I ran r2SCAN+D3(BJ) calculations in VASP 6.6.1 for 9 crystals that contain germanium, and the table collects the resulting Poisson's ratio, volume per atom, elastic constant C13 and elastic constant C33.

```
crystal	structure	Poisson's ratio	volume per atom (Å³)	C13 (GPa)	C33 (GPa)
MgGeAs2	I-42d	0.30	24.3	51.7	77
K2GeF6	P-3m1	0.28	13.7	21.1	63
Rb2GeF6	P-3m1	0.28	15.3	20.0	50
GeBiTe3	P-31m	0.27	34.1	11.4	25
La2GeCl2	R-3m	0.26	30.6	13.2	26
InGeTe3	P-31m	0.26	31.9	9.9	26
La2GeI2	R-3m	0.25	37.6	10.8	29
La2GeBr2	R-3m	0.25	33.5	11.9	25
AlGePS	P3m1	0.24	21.8	12.1	32
```

The elastic constant C33 and the elastic constant C13 largely move in step: the higher the one, the higher the other, as a rule. The tendency does not hold for InGeTe3 compared with GeBiTe3. Although the elastic constant C33 of InGeTe3 is higher (26 GPa against 25 GPa), its elastic constant C13, 9.9 GPa, is lower than the 11.4 GPa of GeBiTe3.